**A table of density of states near the Fermi level and layer spacing for sheets that contain arsenic**

For 6 sheets that contain arsenic, the density of states near the Fermi level and layer spacing were calculated with PBE+D3(BJ) using the unnamed code, and the results are collected in the following table.

| crystal | form | DOS within 0.2 eV of the Fermi level (states/eV per atom) | layer spacing (Å) |
|---|---|---|---|
| Hg2AsI | 2 layers | 0.092 | 7.6539 |
| Sb4As3Br3 | 2 layers | 0.131 | 9.4561 |
| ZnCuAsBr | 2 layers | 0.249 | 7.0098 |
| As4P3I3 | 4 layers | 0.338 | 7.1516 |
| TaAsCl | 2 layers | 0.500 | 6.9591 |
| TaAsBr | 4 layers | 0.980 | 6.3104 |

On the whole, a larger layer spacing goes with a lower density of states near the Fermi level in this table. Sb4As3Br3 and Hg2AsI run against this tendency: the layer spacing of Sb4As3Br3 is larger (9.4561 Å against 7.6539 Å), yet its density of states near the Fermi level is higher (0.131 states/eV per atom against 0.092 states/eV per atom).